**Computed density and volume per atom for crystals that contain niobium**

Listed here are density and volume per atom for 7 crystals that contain niobium. The values were obtained from calculations with PBE in VASP. Volumes from PBE are usually slightly larger than measured ones, so the densities are slightly too low. The synthesis of all of these crystals is not shown to be possible by such calculations. Some exist only on paper.

| crystal | density (g/cm³) | volume per atom (Å³) |
|---|---|---|
| TiTa2NbRu4 (Cmmm) | 12.0 | 15.642 |
| TaNb2AlCo8 (Cm) | 9.7 | 12.303 |
| Nb2RuN3 (P-62m) | 8.6 | 10.576 |
| HfTi2NbN4 (P2/m) | 8.4 | 10.440 |
| Nb2C (CdI2 type) | 7.7 | 14.149 |
| TiNbAl4 (Amm2) | 4.3 | 16.079 |
| Mg4NbAlO8 (I-4) | 3.2 | 12.890 |

No clear relation between the density and the volume per atom is seen in this table. The mean atomic mass divided by the volume per atom gives the density. When u and Å³ are used, a factor of 1.6605 yields g/cm³. The volume per atom ranges from 10.440 Å³ for HfTi2NbN4 to 16.079 Å³ for TiNbAl4.